The following table collects calculated values of the longitudinal speed of sound, Debye temperature, volume per atom and Young's modulus for 11 crystals of two elements. Each value was obtained with PBEsol, as implemented in VASP 6.6.1.

| crystal | structure | longitudinal speed of sound (km/s) | elastic Debye temperature (K) | volume per atom (Å³) | Young's modulus (GPa) |
|---|---|---|---|---|---|
| Ga12Mo | Im-3 | 4.44 | 325 | 16.45 | 114.30 |
| HfSe2 | Pca2_1 | 3.98 | 249 | 22.09 | 97.01 |
| Ta3V | Fm-3m | 4.32 | 257 | 16.58 | 155.34 |
| MnSi2 | P4/mmm | 8.12 | 653 | 12.98 | 256.68 |
| Mg3Sb | Cu3Au type | 4.37 | 265 | 22.34 | 47.93 |
| LaTl3 | Cu3Au type | 2.77 | 162 | 27.53 | 63.96 |
| V3Si | Pm-3n | 6.66 | 385 | 12.58 | 118.01 |
| Li3Bi | Fm-3m | 3.43 | 264 | 18.34 | 55.85 |
| MoAs | NiAs type | 6.32 | 478 | 15.84 | 295.66 |
| GdS | rock salt | 4.71 | 322 | 21.06 | 135.72 |
| SiC | I2_12_12_1 | 10.64 | 921 | 10.85 | 291.34 |

In general, the Young's modulus rises with the longitudinal speed of sound, though not in every case. Ga12Mo and Ta3V run against this tendency. Ga12Mo has the higher longitudinal speed of sound (4.44 km/s against 4.32 km/s), yet its Young's modulus is lower (114.30 GPa against 155.34 GPa).